# Data for silicon-doped crystals that contain oxygen: calculated distance to the site's neighbours and maximum gap near the Fermi level

The table below lists the distance to the site's neighbours and maximum gap near the Fermi level of 7 silicon-doped crystals that contain oxygen. All values were calculated with r2SCAN in VASP.

| crystal | crystal structure | defect | mean distance to neighbours (Å) | max. gap near the Fermi level (eV) |
|---|---|---|---|---|
| BiVO4 | I4_1/a | Si-doped, cell of 24 atoms | 2.13 | 1.20 |
| SnO2 | P4_2/mnm | Si-doped, cell of 24 atoms | 2.22 | 1.29 |
| AlGaCu2O4 | P-3m1 | Si-doped, cell of 32 atoms | 1.82 | 1.38 |
| CaBi2O4 | Imma | Si-doped, cell of 28 atoms | 1.68 | 2.06 |
| Al3GaO6 | Cm | Si-doped, cell of 30 atoms | 1.83 | 3.78 |
| LiIO3 | P6_3 | Si-doped, cell of 30 atoms | 1.57 | 3.86 |
| ScPO4 | I4_1/amd | Si-doped, cell of 36 atoms | 1.62 | 4.90 |

Among these crystals the distance to the site's neighbours is largest for Si-doped SnO2 and smallest for Si-doped LiIO3, with values of 2.22 Å and 1.57 Å. As a rule, crystals with a larger distance to the site's neighbours have a smaller maximum gap near the Fermi level, though the tendency is not strict. One exception is Si-doped SnO2. Its distance to the site's neighbours is larger than that of Si-doped BiVO4 (2.22 Å against 2.13 Å), yet its maximum gap near the Fermi level is larger (1.29 eV against 1.20 eV).